Below are band gap and formation energy of 10 crystals that contain fluorine. None of the values is measured. They were computed in GPAW with PBEsol. Mean atomic mass comes from the chemical formula, not from the calculations.

```
crystal,structure,mean atomic mass (u),band gap (eV),formation energy (eV/atom)
In2PF,P4/nmm,70,0.0,-0.763
NbSe2F,Amm2,67,0.0,-1.097
LaOF,half-Heusler,58,4.9,-3.826
CsRbSnF6,P-3m1,50,5.5,-2.773
InF3,P321,43,3.9,-2.482
Ca2YTaF12,C222,36,4.6,-3.700
BaMg2F6,P-3m1,33,5.7,-3.434
CoNiF4,P2_1/c,32,0.4,-1.617
K3ScF6,Fm-3m,28,6.3,-3.265
Ti4H3F5,P-43m,24,0.0,-1.623
```

The formation energy and the band gap tend to move in opposite directions. Crystals with a higher formation energy mostly have a smaller band gap. The trend fails for K3ScF6 and LaOF. By formation energy, K3ScF6 is ahead: -3.265 eV/atom against -3.826 eV/atom. By band gap, the result is larger for K3ScF6: 6.3 eV against 4.9 eV. At the top of the formation energy range is In2PF, with -0.763 eV/atom. At the bottom is LaOF, with -3.826 eV/atom.